**Results on mean nearest-neighbour distance, density and maximum zone-centre phonon frequency without LO shift for crystals that contain antimony**

The table below lists mean nearest-neighbour distance, density and maximum zone-centre phonon frequency without LO shift for 13 crystals that contain antimony, all calculated at the MACE-MPA-0 level with MACE 0.3.16.

```
crystal,structure,mean nearest-neighbour distance (Å),density (g/cm³),"max. phonon at Γ, no LO shift (cm⁻¹)"
Li3SbAs2O6,C2/m,2.0595,4.399,495.8
CaPbSb4O12,P-31m,2.0750,5.868,643.2
Ca2GaSbO6,P4/mmm,2.0853,4.942,794.8
AlGa2SbAs2N2,P3m1,2.1143,5.428,602.8
AuSbO2,R-3m,2.1252,8.235,451.2
Al2SbAs,Pmn2_1,2.5208,3.955,318.7
AlGaSb4As6,P3m1,2.6180,4.609,357.7
InAlSb2,R3m,2.7246,4.865,289.4
AlIn2Sb3,Imm2,2.7394,5.088,291.2
LaInRh2Sb,I4mm,2.7643,8.540,192.3
CeTi2Ge2Sb,P4mm,2.7850,6.510,218.9
In6Sb5As,Cm,2.8023,5.424,193.2
NaCaSb,P4/nmm,3.1206,3.035,198.2
```

The highest maximum zone-centre phonon frequency without LO shift in the table belongs to Ca2GaSbO6, at 794.8 cm⁻¹, and the lowest to LaInRh2Sb, at 192.3 cm⁻¹. Crystals with a larger mean nearest-neighbour distance mostly have a lower maximum zone-centre phonon frequency without LO shift, though not in every case. The trend does not hold for Ca2GaSbO6 and Li3SbAs2O6. Although Ca2GaSbO6 has the larger mean nearest-neighbour distance (2.0853 Å against 2.0595 Å), its maximum zone-centre phonon frequency without LO shift is higher: 794.8 cm⁻¹ against 495.8 cm⁻¹. Similar mean nearest-neighbour distances do not mean similar maximum zone-centre phonon frequencies without LO shift, as Ca2GaSbO6 and AuSbO2 show with 2.0853 Å and 2.1252 Å against 794.8 cm⁻¹ and 451.2 cm⁻¹.